Band gap and ionisation energy for a set of single layers

Below are band gap and ionisation energy for 15 single layers, as obtained from calculations with PBE+D3(BJ) in Quantum ESPRESSO 7.5. All structures were first relaxed with PBEsol and then used as input.

\begin{tabular}{lrr}
\hline
crystal & band gap (eV) & ionisation energy (eV) \\
\hline
PbO & 2.724 & 4.75 \\
GaSe & 2.132 & 5.84 \\
InS & 1.968 & 6.40 \\
InSe & 1.696 & 5.99 \\
InTe & 1.662 & 5.45 \\
GaTe & 1.535 & 5.30 \\
As2S3 & 1.058 & 5.43 \\
GeSnS4 & 1.008 & 6.47 \\
CuTe2I & 0.941 & 5.05 \\
CuTe2Br & 0.924 & 5.04 \\
CuTe2Cl & 0.894 & 4.99 \\
As2Se3 & 0.763 & 5.09 \\
As2Te3 & 0.647 & 4.67 \\
GeSnSe2S2 & 0.455 & 6.02 \\
GeSnSe4 & 0.260 & 5.72 \\
\hline
\end{tabular}

In this table, ionisation energy and band gap appear unrelated.